Below are 12 sheets that contain selenium with their layer spacing, mean nearest-neighbour distance and interlayer binding energy. Every value comes from a SevenNet-l3i5+D3(BJ) calculation in SevenNet.

```
crystal                             form  layer spacing (Å)  mean nearest-neighbour distance (Å)  binding energy of the two layers (J/m²)
BiSbTe2Se           parallel, Te over Te              11.15                                3.010                                    0.211
Bi2TeSe2            parallel, Se over Te               9.84                                2.947                                    0.401
Sb2TeSe2            parallel, Se over Te              10.80                                2.904                                    0.214
BiSbSe3          turned 180°, Se over Se              10.62                                2.860                                    0.201
In2TeSe          turned 180°, Se over Te               9.53                                2.760                                    0.162
HfSe2      parallel, Se over a deeper Se               6.16                                2.671                                    0.399
MoTeSe           turned 180°, Se over Te               6.92                                2.600                                    0.452
MoSe2               parallel, Se over Se               6.70                                2.532                                    0.427
GeSeS               parallel, Se over Ge               5.92                                2.477                                    0.314
MoSeS             turned 180°, S over Se               6.56                                2.449                                    0.403
Ga2SeS           turned 180°, Se over Ga               7.83                                2.412                                    0.292
Al2SeS               parallel, Se over S               8.53                                2.388                                    0.146
```

There is a tendency for the mean nearest-neighbour distance to be larger in crystals whose layer spacing is larger. Al2SeS and HfSe2 go against the tendency. With 8.53 Å against 6.16 Å, the layer spacing of Al2SeS is larger, while its mean nearest-neighbour distance, 2.388 Å, is smaller than that of HfSe2, 2.671 Å.

The largest layer spacing belongs to BiSbTe2Se (11.15 Å), the smallest layer spacing to GeSeS (5.92 Å). A mean layer spacing of 10.86 Å holds for the 3 crystals that contain antimony, against 7.55 Å for the rest.